## Elastic constant C11 and formation energy for crystals that contain zinc

Each row is one of 11 crystals that contain zinc. The columns hold elastic constant C11 and formation energy. The values come from r2SCAN calculations run in GPAW.

| crystal | structure | C11 (GPa) | formation energy (eV/atom) |
|---|---|---|---|
| ZrZn | CsCl type | 154 | −0.3292 |
| ZnCu | CsCl type | 142 | −0.1017 |
| ZnBeGeSnP4 | I-4 | 132 | −0.2834 |
| MgZn3Se4 | P-4m2 | 104 | −0.9972 |
| ZnTe | rock salt | 104 | −0.2299 |
| Zn3HgSe4 | P-4m2 | 101 | −0.6968 |
| ZnCdSe2 | P-4m2 | 92 | −0.7894 |
| ZnTe | P6_422 | 92 | −0.4099 |
| LaZn | CsCl type | 72 | −0.3333 |
| ZnCdHgTe3 | P3m1 | 67 | −0.4301 |
| LiZn | Fd-3m | 64 | −0.1986 |

The elastic constant C11 ranges from 64 GPa for LiZn to 154 GPa for ZrZn. The elastic constant C11 does not follow the formation energy in any clear way here. Compare ZrZn with LaZn. Their formation energies nearly match, at −0.3292 eV/atom and −0.3333 eV/atom. Their elastic constants C11 do not, at 154 GPa and 72 GPa.